Listed below are the volume per atom and formation energy of 9 crystals of space group P3m1, as calculated using revPBE and the SIESTA code. Unlike the other columns, the mean atomic mass is determined by the formula alone and is not a result of the calculations.

```
crystal,volume per atom (Å³),mean atomic mass (u),formation energy (eV/atom)
TaNbC,14.2,95.29,-0.625
ZnPbS2,28.5,84.17,-0.491
TaVC,12.7,81.30,-0.558
MgSnAs2,30.0,73.21,-0.263
Ba2Ti3PbO9,13.7,51.30,-2.783
MgSnP2,26.7,51.24,-0.243
MgSnN2,15.1,42.76,-0.211
ScGaN2,13.5,35.67,-1.096
Al3AsPN,18.4,33.47,-0.496
```

The highest formation energy in the table is that of MgSnN2, at -0.211 eV/atom, whereas Ba2Ti3PbO9, at -2.783 eV/atom, has the lowest. Crystals with a larger volume per atom tend to have a higher formation energy as well. An exception is ZnPbS2: its volume per atom (28.5 Å³) is larger than that of MgSnN2 (15.1 Å³), yet its formation energy (-0.491 eV/atom) is lower than that of MgSnN2 (-0.211 eV/atom).